This memo collects calculated outward shift of the neighbours, defect formation energy and maximum shift of a host atom for 11 point defects in crystals that contain aluminium. The calculations were run with r2SCAN in the unnamed plane-wave code.

\begin{tabular}{lrrrrr}
\hline
crystal & crystal structure & defect & mean outward shift of neighbours (Å) & defect formation energy (eV) & max. shift of a host atom (Å) \\
\hline
SrAlGeH & P3m1 & Al vacancy, cell of 35 atoms & 1.008 & 3.195 & 1.008 \\
AlGa2In3Te4S4 & Pm & Te vacancy (next to 2 Al, 1 Ga and 1 In), cell of 27 atoms & 0.249 & 0.672 & 1.305 \\
BaAlGeF & P4/nmm & F vacancy, cell of 31 atoms & 0.173 & 5.874 & 0.192 \\
ScAlN2 & P4/mmm & Sc vacancy, cell of 31 atoms & 0.042 & 9.823 & 0.074 \\
LiAlSi & P4/nmm & Si-on-Al antisite, cell of 24 atoms & -0.005 & 0.844 & 0.085 \\
TiTaAl2 & P4/mmm & Al vacancy, cell of 31 atoms & -0.018 & 3.140 & 0.047 \\
Zr2Al4C5 & R-3m & Al-on-Zr antisite, cell of 44 atoms & -0.022 & 3.676 & 0.073 \\
AlGa5Ru6 & Pmmm & Ga vacancy (site 2 of 3), cell of 23 atoms & -0.035 & 3.381 & 0.076 \\
La2Al2I & P6\_3/mmc & I vacancy, cell of 39 atoms & -0.074 & 4.243 & 0.097 \\
Zn3Al2SnO8 & Cm & O vacancy (site 8 of 8), cell of 27 atoms & -0.108 & 4.415 & 0.279 \\
ScZn3AlO6 & R3m & Al-on-Zn antisite (site 2 of 3), cell of 33 atoms & -0.172 & -1.990 & 0.229 \\
\hline
\end{tabular}

In this table, the maximum shift of a host atom and the outward shift of the neighbours show no clear relation to each other. The largest outward shift of the neighbours in the table belongs to the Al vacancy in SrAlGeH (1.008 Å), and the smallest belongs to the Al-on-Zn antisite in ScZn3AlO6 (−0.172 Å). All defects considered here are neutral. Their energies refer to atoms exchanged with the pure elements.